Formation energy and mean nearest-neighbour distance in crystals that contain selenium

Below are 8 crystals that contain selenium. For each, the table gives formation energy and mean nearest-neighbour distance, calculated with r2SCAN in VASP.

| crystal | structure | formation energy (eV/atom) | mean nearest-neighbour distance (Å) |
|---|---|---|---|
| KAg3Se2 | C2/m | -0.51 | 2.7511 |
| Hg2TeSe | P3m1 | -0.20 | 2.7263 |
| TaSeN | C2/m | -0.86 | 2.1163 |
| Ge4TeSe3 | Cmmm | -0.09 | 2.8249 |
| CuAgHgGeSe4 | Ama2 | -0.19 | 2.4446 |
| GaCuSeS | Pmm2 | -0.63 | 2.3216 |
| GaIn3Te2Se2 | C2 | -0.47 | 2.7117 |
| TiSn3Te3SeS4 | Cm | -0.52 | 2.6226 |

As a rule, a larger mean nearest-neighbour distance goes with a higher formation energy. Some crystals may not follow it. Take KAg3Se2 and CuAgHgGeSe4. KAg3Se2 has the larger mean nearest-neighbour distance, 2.7511 Å against 2.4446 Å. But its formation energy is lower, -0.51 eV/atom against -0.19 eV/atom. At the top of the range is Ge4TeSe3, with the largest mean nearest-neighbour distance: 2.8249 Å. At the bottom is TaSeN, with 2.1163 Å.

These results say nothing about whether the crystals can all be made. Some are known only on paper.